Reading a table of density and volume per atom for crystals of space group R-3m

We calculated the density and volume per atom of 14 crystals of space group R-3m with optB86b-vdW, running the calculations in VASP. The table gathers the results. Unlike the other values, the mean atomic mass is simply worked out from the formula of each crystal.

| crystal | density (g/cm³) | mean atomic mass (u) | volume per atom (Å³) |
|---|---|---|---|
| Bi | 9.79 | 209 | 35.4 |
| Bi3SbTe6 | 7.38 | 151 | 34.1 |
| Bi2Te2Se | 7.66 | 150 | 32.6 |
| Pb2SeS | 7.89 | 131 | 27.7 |
| Bi3SbSe6 | 7.15 | 122 | 28.4 |
| Sb | 6.53 | 122 | 31.0 |
| Bi3SbS6 | 6.10 | 94 | 25.6 |
| Ti4AlW2Sn | 8.96 | 88 | 16.3 |
| As | 5.68 | 75 | 21.9 |
| InAgO2 | 7.08 | 64 | 14.9 |
| Ni4SiGe | 7.23 | 56 | 12.8 |
| AlIn3N4 | 7.59 | 53 | 11.7 |
| NiRuSi4 | 5.30 | 45 | 14.2 |
| ZrGeO4 | 6.18 | 38 | 10.2 |

Start by finding the ends of the range. Bi has the largest volume per atom in the table, 35.4 Å³, and ZrGeO4 has the smallest volume per atom, 10.2 Å³. As a rough rule, crystals with a higher mean atomic mass also tend to have a larger volume per atom. The trend breaks for Pb2SeS and Sb: Pb2SeS has a higher mean atomic mass (131 u, against 122 u for Sb), but the volume per atom of Pb2SeS is smaller, at 27.7 Å³ against 31.0 Å³.